The table lists 20 point defects in crystals that contain molybdenum with their change in volume per atom and distance to the site's neighbours, calculated with PET-OMat-S+D3(BJ) in UPET 0.3.1.

| crystal | crystal structure | defect | change in volume (%) | mean distance to neighbours (Å) |
|---|---|---|---|---|
| WMoTe2Se2 | P3m1 | Sb-doped, cell of 24 atoms | 3.38 | 2.845 |
| MoTeS | Cm | Sc-doped, cell of 27 atoms | 0.78 | 2.750 |
| W2Mo2Se3S5 | P3m1 | As-doped, cell of 36 atoms | -0.28 | 2.558 |
| WMoO4 | P-6m2 | 25% Cl | 12.57 | 2.506 |
| WMoTeS3 | P3m1 | N-doped, cell of 24 atoms | -1.55 | 2.054 |
| WMo3TeS7 | P3m1 | V-doped, cell of 36 atoms | -0.30 | 2.501 |
| MoSeS | P-3m1 | 25% Sb | 2.11 | 2.852 |
| MoSe2 | P6_3/mmc | Si-doped, cell of 24 atoms | -1.32 | 2.508 |
| WMoSeS3 | P3m1 | 16.7% Bi | 4.91 | 2.969 |
| Mo2TeS3 | Cm | Se-doped, cell of 24 atoms | -1.26 | 2.532 |
| WMoS4 | P-6m2 | 25% Sb, +2.25% biaxial strain in the (0001) plane | 0.13 | 2.532 |
| Mo4TeSe3S4 | P3m1 | In-doped, cell of 36 atoms | 1.46 | 2.782 |
| WMoSe3S | P3m1 | P-doped, cell of 24 atoms | -1.01 | 2.458 |
| W2Mo2Se5S3 | P3m1 | Sc-doped, cell of 36 atoms | 0.78 | 2.602 |
| CaMoO4 | I4_1/a | V-doped, cell of 48 atoms | -0.59 | 1.757 |
| Mo4Te3S5 | Cm | 25% Sc | 2.47 | 2.640 |
| SrMoO4 | I4_1/a | Ba-doped, cell of 48 atoms | 1.89 | 2.709 |
| Mo2TeSe3 | P3m1 | P-doped, cell of 24 atoms | -1.80 | 2.446 |
| WMo3Se4S4 | Cm | 16.7% V | -0.72 | 2.398 |
| MoS2 | P6_3/mmc | Ce-doped, cell of 24 atoms | 3.28 | 2.601 |

A larger change in volume per atom tends to go with a larger distance to the site's neighbours, though not in every case. Against the tendency, the distance to the site's neighbours of WMoO4 with 25% Cl is smaller than that of Sc-doped MoTeS (2.506 Å against 2.750 Å), although WMoO4 with 25% Cl has the larger change in volume per atom (12.57 % against 0.78 %). WMoO4 with 25% Cl has the largest change in volume per atom (12.57 %) and P-doped Mo2TeSe3 the smallest change in volume per atom (-1.80 %).